In this example we look at 6 crystals that contain selenium. For each of them the table gives the density of states at the Fermi level and Poisson's ratio, all calculated with PBE+D3(BJ) using the unnamed plane-wave code.

```json
[
  {"crystal": "Ti2Te3Se", "structure": "P3m1", "DOS at the Fermi level (states/eV per atom)": 0.405, "Poisson's ratio": 0.3456},
  {"crystal": "HfTeSe", "structure": "P3m1", "DOS at the Fermi level (states/eV per atom)": 0.236, "Poisson's ratio": 0.2008},
  {"crystal": "ReWSeS3", "structure": "P3m1", "DOS at the Fermi level (states/eV per atom)": 0.336, "Poisson's ratio": 0.2514},
  {"crystal": "GeSnSe4", "structure": "P-3m1", "DOS at the Fermi level (states/eV per atom)": 0.165, "Poisson's ratio": 0.2862},
  {"crystal": "Re2SeS3", "structure": "P3m1", "DOS at the Fermi level (states/eV per atom)": 0.864, "Poisson's ratio": 0.2476},
  {"crystal": "TaSe2", "structure": "P6_3/mmc", "DOS at the Fermi level (states/eV per atom)": 0.919, "Poisson's ratio": 0.2794}
]
```

It is worth checking whether the density of states at the Fermi level and the Poisson's ratio are related, but in this table there is no clear connection between them.